Band gap and formation energy of crystals of space group I2_12_12_1 that contain phosphorus

Table lists 10 crystals of space group I2_12_12_1 that contain phosphorus with band gap and formation energy, calculated with PBEsol in VASP 6.6.1. The mean atomic mass column comes from the formula, not from the calculations.

| crystal | band gap (eV) | formation energy (eV/atom) | mean atomic mass (u) |
|---|---|---|---|
| CaSiAsP | 0.890 | -0.620 | 43.51 |
| CdSiAsP | 1.114 | -0.142 | 61.60 |
| MgSnAsP | 0.864 | -0.279 | 62.23 |
| Al3AgAsPTe2 | 0.588 | -0.359 | 68.74 |
| CdAsP | 0.484 | -0.050 | 72.77 |
| MgSnSbP | 0.412 | -0.160 | 73.94 |
| InCuPI | 0.179 | -0.180 | 84.06 |
| ZnSnSbP | 0.000 | -0.049 | 84.21 |
| MgSnBiP | 0.000 | -0.097 | 95.74 |
| ZnPbSbP | 0.000 | 0.095 | 106.33 |

Where the band gap is larger, the mean atomic mass is mostly lower. CdSiAsP vs CaSiAsP: the band gap of CdSiAsP is larger (1.114 eV vs 0.890 eV), its mean atomic mass higher (61.60 u vs 43.51 u). Contrary to the trend.

PBEsol usually gives band gaps below the measured values.